Results for lithium interstitials in crystals that contain germanium: defect formation energy and maximum shift of a host atom

Below are defect formation energy and maximum shift of a host atom for 11 lithium interstitials in crystals that contain germanium, as obtained from calculations with PET-OMat-S in UPET 0.3.1.

| crystal | crystal structure | defect | defect formation energy (eV) | max. shift of a host atom (Å) |
|---|---|---|---|---|
| SiGe5 | Cm | Li interstitial, +1.5% biaxial strain in the (11-20) plane, cell of 25 atoms | -0.13 | 0.085 |
| Si5GeN8 | Pm | Li interstitial, cell of 29 atoms | -0.18 | 0.184 |
| Ge3Sn | P-4m2 | Li interstitial, cell of 33 atoms | -0.37 | 0.048 |
| Si4GeSn2C5 | Pm | Li interstitial, cell of 25 atoms | -0.41 | 0.368 |
| Si3Ge7 | R3m | Li interstitial, cell of 31 atoms | 0.01 | 0.105 |
| Si6Ge7Sn | R3m | Li interstitial, cell of 43 atoms | -0.10 | 0.112 |
| SiGe2Sn | P3m1 | Li interstitial, cell of 37 atoms | -0.39 | 0.054 |
| GeC | zinc blende | Li interstitial, cell of 55 atoms | 0.71 | 0.082 |
| Si7Ge | C2/m | Li interstitial, cell of 33 atoms | 0.20 | 0.091 |
| GeC3 | P-4m2 | Li interstitial, cell of 33 atoms | 2.24 | 0.099 |
| Si14GeSn | P-42m | Li interstitial, cell of 33 atoms | 0.09 | 0.068 |

Of all entries, the Li interstitial in GeC3 shows the highest defect formation energy (2.24 eV) and the Li interstitial in Si4GeSn2C5 the lowest (-0.41 eV). No clear relation between maximum shift of a host atom and defect formation energy is seen in this table. The 8 crystals that contain silicon have a mean defect formation energy of -0.11 eV. For the others the mean is 0.86 eV.

Defect energies are for neutral defects, with atoms exchanged against the pure elements.